This table holds defect formation energy and density of states near the Fermi level of 19 platinum vacancies. Each value is an r2SCAN result from VASP.

| crystal | crystal structure | defect | defect formation energy (eV) | DOS within 0.4 eV of the Fermi level (states/eV per atom) |
|---|---|---|---|---|
| PtRh | R-3m | Pt vacancy, cell of 31 atoms | 1.18 | 1.478 |
| PdPt2 | I4/mmm | Pt vacancy, cell of 26 atoms | 0.90 | 1.441 |
| PtRu2 | R32 | Pt vacancy, cell of 23 atoms | 1.73 | 1.062 |
| Pt7Sb | Fm-3m | Pt vacancy (next to 10 Pt and 2 Sb), cell of 31 atoms | 0.31 | 0.906 |
| NbCo4Pt | F-43m | Pt vacancy, cell of 23 atoms | 3.19 | 0.905 |
| CdPt3 | Cu3Au type | Pt vacancy, cell of 31 atoms | 1.11 | 0.782 |
| ThPt2 | cubic Laves | Pt vacancy, cell of 23 atoms | 2.69 | 0.746 |
| YInPt | P-62m | Pt vacancy (next to 3 In and 6 Y), cell of 26 atoms | 2.87 | 0.607 |
| Ti2Al2Cu2PtIr | P-4m2 | Pt vacancy, cell of 31 atoms | 3.57 | 0.556 |
| Ti3PtSi4 | Pm | Pt vacancy, cell of 31 atoms | 1.62 | 0.545 |
| Ti2NiPtSi2 | Pmn2_1 | Pt vacancy, cell of 23 atoms | 3.08 | 0.528 |
| CuPt | R-3m | Pt vacancy, cell of 31 atoms | 1.92 | 0.498 |
| Al7AgPt5Ru2 | R3m | Pt vacancy (site 5 of 5), cell of 44 atoms | 2.95 | 0.448 |
| PtSn4 | Ccce | Pt vacancy, cell of 29 atoms | 1.35 | 0.372 |
| NbPt2Si3 | Pmc2_1 | Pt vacancy (10-fold site), cell of 23 atoms | 2.57 | 0.342 |
| Cu5Pt | Cmmm | Pt vacancy, cell of 35 atoms | 1.83 | 0.320 |
| NiPtSi2 | Pm | Pt vacancy (site 3 of 3), cell of 23 atoms | 2.13 | 0.292 |
| PdPtGe | Pm | Pt vacancy (site 2 of 3), cell of 26 atoms | 0.85 | 0.242 |
| PtSi | Pnma | Pt vacancy, cell of 31 atoms | 0.43 | 0.234 |

3.57 eV for the Pt vacancy in Ti2Al2Cu2PtIr is the highest defect formation energy listed. The lowest is 0.31 eV, for the Pt vacancy in Pt7Sb. Here the density of states near the Fermi level varies without a clear connection to the defect formation energy. All defects here are neutral, and atoms are exchanged with the pure elements.